# Table of formation energy, density and mean nearest-neighbour distance for crystals that contain aluminium

The table lists the formation energy, density and mean nearest-neighbour distance of 16 crystals that contain aluminium, calculated with PBE in GPAW.

```
crystal,formation energy (eV/atom),density (g/cm³),mean nearest-neighbour distance (Å)
AlFeBi2O6 (P4/mmm),-1.458,8.8,2.06
AlGa3P3N (R3m),-0.358,3.9,2.17
Ti2NbAlC2 (P3m1),-0.774,5.1,2.25
Ta3AlC2 (P6_3/mmc),-0.622,12.3,2.31
AlInAsP (R3m),-0.360,4.1,2.50
Al6Co3AgIr2 (P-3m1),-0.553,8.7,2.54
AlW6Si (Pm-3),-0.066,15.7,2.55
AlCu2Ag (P3m1),-0.075,7.6,2.56
Al5Sb4As (I-4),-0.231,4.0,2.60
Al2Ga2Sb3As (Cm),-0.215,4.6,2.60
Al7Ni (Cmmm),-0.125,3.3,2.63
CrAl5CuW (P4/mmm),-0.124,6.3,2.65
Al3GaSb4 (P3m1),-0.164,4.4,2.69
NbAl10W (P312),-0.190,4.8,2.77
ScAlBi2 (R3m),-0.051,5.7,2.81
MgAl (Fd-3m),0.028,2.2,3.02
```

MgAl has the largest mean nearest-neighbour distance in the table (3.02 Å) and AlFeBi2O6 the smallest (2.06 Å). On the whole, the mean nearest-neighbour distance is larger where the formation energy is higher. The tendency does not hold for AlW6Si and NbAl10W. Although AlW6Si has the higher formation energy of the two (−0.066 eV/atom, −0.190 eV/atom), its mean nearest-neighbour distance of 2.55 Å is smaller than the 2.77 Å of NbAl10W.